### Results for crystals that contain carbon: volume per atom, formation energy and density

For 10 crystals that contain carbon, the table gives the volume per atom, formation energy and density. These are calculated values, obtained with PET-OMAD-S in UPET 0.3.1. Only the mean atomic mass is not a calculated result. It is obtained from the chemical formula.

| crystal | volume per atom (Å³) | formation energy (eV/atom) | mean atomic mass (u) | density (g/cm³) |
|---|---|---|---|---|
| Zr2CN (R-3m) | 12.2 | -1.50 | 52.1 | 7.066 |
| ZrTa2C3 (P2/m) | 11.4 | -0.81 | 81.5 | 11.841 |
| TaWC2 (Fd-3m) | 10.6 | -0.25 | 97.2 | 15.235 |
| Ta2VSi3C6 (P3m1) | 11.7 | 0.03 | 47.4 | 6.704 |
| Si2C (P3m1) | 12.7 | 0.19 | 22.7 | 2.971 |
| ZnPCN (Fdd2) | 17.7 | 0.25 | 30.6 | 2.869 |
| NbSi5Ge3C3 (P3m1) | 15.5 | 0.28 | 40.6 | 4.347 |
| TaSi5Ge3C3 (P3m1) | 15.5 | 0.29 | 47.9 | 5.140 |
| SiPbC2 (P3m1) | 14.0 | 0.86 | 64.8 | 7.681 |
| SnPb2C (P-4m2) | 26.1 | 0.93 | 136.3 | 8.655 |

As a rule, the volume per atom is larger where the formation energy is higher, with some exceptions. One exception is SiPbC2, with a formation energy of 0.86 eV/atom and a volume per atom of 14.0 Å³, compared with ZnPCN, with a formation energy of 0.25 eV/atom and a volume per atom of 17.7 Å³. Its formation energy is higher, but its volume per atom is smaller.